## Crystals that contain fluorine: volume per atom and density

For 12 crystals that contain fluorine, I calculated volume per atom and density with PBE in VASP, and the table collects them. Unlike the other columns, the mean atomic mass follows from the formula alone.

| crystal | structure | mean atomic mass (u) | volume per atom (Å³) | density (g/cm³) |
|---|---|---|---|---|
| PbF2 | Imm2 | 82 | 18.0 | 7.5 |
| Sn2F | Pnnm | 85 | 24.0 | 5.9 |
| As2F3 | R-3m | 41 | 13.6 | 5.0 |
| Cs2AgSbF6 | Fm-3m | 61 | 21.0 | 4.8 |
| InF | zinc blende | 67 | 24.5 | 4.5 |
| CdF3 | Pmmn | 42 | 15.7 | 4.5 |
| NaWF3 | P6/mmm | 53 | 22.1 | 4.0 |
| Si3F | Im-3m | 26 | 15.0 | 2.9 |
| NaF | I4mm | 21 | 13.0 | 2.7 |
| NaF | P-3m1 | 21 | 13.1 | 2.7 |
| Na2ClF | R-3m | 25 | 17.7 | 2.4 |
| Li2F | antifluorite | 11 | 12.8 | 1.4 |

In general, a larger volume per atom comes with a higher mean atomic mass in this table. Compare NaWF3 with PbF2: NaWF3 has the larger volume per atom, 22.1 Å³ against 18.0 Å³, while its mean atomic mass of 53 u is lower than the 82 u of PbF2.